The densities of crystals that contain nitrogen

Calculations with PBEsol, carried out in VASP 6.6.1, provide the densities of the 14 crystals that contain nitrogen listed in the table below. Unlike the other columns, the mean atomic mass is not calculated but is determined by the formula alone.

| crystal | mean atomic mass (u) | density (g/cm³) |
|---|---|---|
| SrTiN2 (P-6m2) | 40.88 | 4.4 |
| MgZnSiGeN4 (P1) | 30.80 | 4.7 |
| Ti2N (rutile) | 36.58 | 5.0 |
| Al2Ga3Sb4N (Imm2) | 76.42 | 5.3 |
| Ga3PN2 (P6_3mc) | 44.69 | 5.3 |
| YSc2GaN4 (R3m) | 38.07 | 5.5 |
| GaBAsN (Cm) | 42.37 | 5.6 |
| Al2RuN3 (Pmmn) | 32.84 | 6.2 |
| Zr3TiN4 (P4/mmm) | 47.20 | 6.9 |
| Zr4CN3 (R-3m) | 52.37 | 7.2 |
| Zr3NbN4 (Pm-3m) | 52.83 | 7.7 |
| Zr2Hf3TiC3N3 (P31m) | 70.32 | 10.0 |
| Hf3Nb2N5 (C2/m) | 79.13 | 11.9 |
| Ta3CN2 (P6_3/mmc) | 97.15 | 14.8 |

A tendency can be observed for the density to be higher in crystals whose mean atomic mass is higher, though not without exceptions. Compared with Zr3TiN4, Al2Ga3Sb4N has the higher mean atomic mass (76.42 u against 47.20 u) and nevertheless the lower density (5.3 g/cm³ against 6.9 g/cm³), contrary to the tendency. The lower density of Al2Ga3Sb4N compared with Zr3TiN4 follows entirely from the space its atoms occupy. The volume per atom of Al2Ga3Sb4N is 24.106 Å³, whereas that of Zr3TiN4 is 11.279 Å³, and this difference outweighs the heavier atoms of Al2Ga3Sb4N, since density equals mean atomic mass divided by volume per atom. A mean density of 10.7 g/cm³ is found for the 3 crystals that contain carbon, compared with 6.2 g/cm³ for the rest of the table. The density ranges from 4.4 g/cm³ for SrTiN2 to 14.8 g/cm³ for Ta3CN2.